For 11 films with (001) faces, the surface energy and mean nearest-neighbour distance below were calculated with MACE-MPA-0 using MACE.

| crystal | crystal structure | film | surface energy (J/m²) | mean nearest-neighbour distance (Å) |
|---|---|---|---|---|
| Al4GeO8(001) | C2/m | 22.7 Å | 1.3 | 1.8058 |
| ZrO2(001) | P2_1/c | 5.3 Å | 0.9 | 2.0083 |
| Ta2C(001) | Fd-3m | 4.4 Å | 2.5 | 2.1570 |
| TiNbN2(001) | I4_1/amd | 4.3 Å | 1.4 | 2.1796 |
| ScN(001) | rock salt | 13.6 Å | 1.4 | 2.2058 |
| HfC(001) | rock salt | 11.6 Å | 2.0 | 2.2889 |
| Ba2SnO4(001) | I4/mmm | 6.6 Å | 0.5 | 2.3112 |
| AlNi(001) | P2_13 | 4.6 Å | 1.8 | 2.3900 |
| Nb2MnSi6(001) | C222 | 19.6 Å | 2.0 | 2.5264 |
| MgAl2Cu(001) | Cmcm | 3.6 Å | 1.3 | 2.5395 |
| CuAuSn2(001) | Pnnm | 8.6 Å | 0.6 | 2.6960 |

The surface energy is highest for Ta2C(001) and lowest for Ba2SnO4(001), at 2.5 J/m² and 0.5 J/m². Across these crystals, surface energy and mean nearest-neighbour distance vary without a clear connection. Mean surface energy: 0.9 J/m² for the 3 crystals that contain oxygen, 1.6 J/m² for the rest.